Density and volume per atom for a set of crystals of three elements

I ran r2SCAN calculations in the unnamed plane-wave code for 7 crystals of three elements. The table gives the resulting density and volume per atom for each of them.

```
crystal  structure  density (g/cm³)  volume per atom (Å³)
TiSiO4      P6_3mc            1.893                20.459
Y2CdS4      spinel            3.905                25.419
Si2Ge3C      I-4m2            4.397                18.004
Mn3CuO4       Fmmm            5.375                11.291
GeSnO2        R-3m            6.301                14.714
CoIrSi2       P2_1           10.633                11.999
W3MoN4      Pmn2_1           14.375                10.158
```

- On the whole, volume per atom falls as density rises in this table, though not in every case.
- Not every pair fits. The volume per atom of Y2CdS4 is larger than that of TiSiO4 (25.419 Å³ against 20.459 Å³), although the density of Y2CdS4 is higher (3.905 g/cm³ against 1.893 g/cm³).
- Y2CdS4 is denser than TiSiO4 even though its volume per atom is larger. The reason is that its atoms are heavier on average: 59.8 u against 23.3 u. Since density is the mean atomic mass divided by the volume per atom, this explains it fully.
- The largest volume per atom in the table belongs to Y2CdS4 (25.419 Å³), the smallest to W3MoN4 (10.158 Å³).